Below are MS2 values of band gap and mean nearest-neighbour distance for 11 sheets that contain germanium, obtained with GPAW.

\begin{tabular}{lrr}
\hline
crystal & band gap (eV) & mean nearest-neighbour distance (Å) \\
\hline
TlGeTe & 0.00 & 2.6774 \\
GaGeTe & 1.32 & 2.5124 \\
GeSn2Se3S3 & 1.07 & 2.5112 \\
GeSb2S4 & 0.23 & 2.6375 \\
GeBiSbTe4 & 0.45 & 2.9617 \\
GeSb2Se4 & 0.19 & 2.7546 \\
GeI2 & 2.34 & 2.9950 \\
GeSeS & 0.44 & 2.4602 \\
InGeBiTe4 & 0.18 & 2.9266 \\
GeTeSe & 0.00 & 2.6313 \\
GeC & 2.29 & 1.8674 \\
\hline
\end{tabular}

GeBiSbTe4 and GeI2 match closely in mean nearest-neighbour distance, at 2.9617 Å and 2.9950 Å, yet their band gaps are 0.45 eV and 2.34 eV. The band gap appears unrelated to the mean nearest-neighbour distance within this set.